The table below lists the electron affinity, ionisation energy and band gap of 16 films that contain calcium, all calculated with PBE in CP2K.

\begin{tabular}{lrrrrr}
\hline
crystal & crystal structure & film & electron affinity (eV) & ionisation energy (eV) & band gap (eV) \\
\hline
CaPbO2(100) & Pmma & 7.4 Å & 1.75 & 3.2 & 1.4 \\
CaMoO4(001) & I4\_1/a & 11.6 Å & 4.37 & 7.5 & 3.2 \\
Sr2Ca2H7F(010) & – & 14 Å, F at the surface & 0.99 & 4.0 & 3.1 \\
CaTiTeO2(11-20) & P3m1 & 7.3 Å & 2.85 & 3.7 & 0.9 \\
Ca3Mo3Se4O8(001) & – & 8 Å, Se at the surface & 4.88 & 5.6 & 0.8 \\
NaCaLaI6(11-20) & P312 & 4.0 Å & 3.27 & 6.0 & 2.7 \\
K3Ca3C3S2O7F3(11-20) & – & 8 Å, S at the surface & 1.95 & 5.2 & 3.3 \\
CaCl2(111) & – & 8 Å, Cl at the surface & 2.37 & 7.5 & 5.1 \\
Ca2MgO3(001) & – & 14 Å, Mg at the surface & 2.72 & 5.4 & 2.7 \\
CaWO4(001) & I4\_1/a & 11.5 Å & 3.56 & 7.6 & 4.1 \\
Sr2Ca2H7Cl(010) & – & 14 Å, Cl at the surface & 2.49 & 5.7 & 3.2 \\
CaTa2O6(100) & P4\_2/mnm & 4.9 Å & 4.16 & 7.7 & 3.6 \\
CaBr2(001) & – & 11 Å, Ca at the surface & 2.30 & 6.4 & 4.1 \\
Sr2Ca3Br10(001) & – & 11 Å, Sr at the surface & 2.00 & 6.0 & 4.0 \\
Sr2Ca2H7Br(010) & – & 14 Å, Br at the surface & 2.88 & 6.1 & 3.2 \\
CaZrSb2(11-20) & R-3m & 4.2 Å & 3.76 & 4.6 & 0.9 \\
\hline
\end{tabular}

In most cases, a crystal with a larger band gap than another also has a higher ionisation energy. Not every pair follows this pattern. Although K3Ca3C3S2O7F3(11-20) has a larger band gap than NaCaLaI6(11-20), 3.3 eV versus 2.7 eV, its ionisation energy of 5.2 eV is lower than that of NaCaLaI6(11-20), which is 6.0 eV. Another exception is found in Sr2Ca2H7F(010) and Ca3Mo3Se4O8(001). Here Sr2Ca2H7F(010) has the larger band gap, 3.1 eV against 0.8 eV for Ca3Mo3Se4O8(001), while its ionisation energy of 4.0 eV is lower than that of Ca3Mo3Se4O8(001), which is 5.6 eV. Of all entries, CaCl2(111) shows the largest band gap and Ca3Mo3Se4O8(001) the smallest.